Band gaps in crystals of space group Imm2 that contain tin

Using VASP and the SCAN method, we computed the band gaps for 11 crystals of space group Imm2 that contain tin, and the table gathers them in one place. These calculations start from structures that had already been relaxed, using PBEsol rather than the method applied here. The mean atomic mass was not computed in the calculations but derived from the formula.

| crystal | mean atomic mass (u) | band gap (eV) |
|---|---|---|
| Si2Ge3SnN8 | 36 | 2.53 |
| Ge3Sn3N8 | 49 | 0.79 |
| Si4GeSn | 51 | 0.51 |
| Zr3Sn3N8 | 53 | 1.39 |
| Si2Ge3Sn | 65 | 0.44 |
| Si3GeSn2 | 66 | 0.36 |
| Hf3Sn3N8 | 72 | 1.51 |
| Nb4SiGe2Sn3 | 90 | 0.00 |
| CdSn2TeSe2 | 106 | 0.00 |
| SiGeSn2Te8 | 113 | 0.00 |
| InAgSn | 114 | 0.00 |

The 4 crystals that contain nitrogen have a mean band gap of 1.55 eV, while the rest average 0.19 eV. There is a general tendency in the table for a larger band gap to go along with a lower mean atomic mass. The tendency does not hold everywhere. Compared with Si4GeSn, Hf3Sn3N8 has a larger band gap (1.51 eV against 0.51 eV) but a higher mean atomic mass (72 u against 51 u).

Calculations of this kind do not show whether all of these crystals can actually be made, and some of them exist only on paper.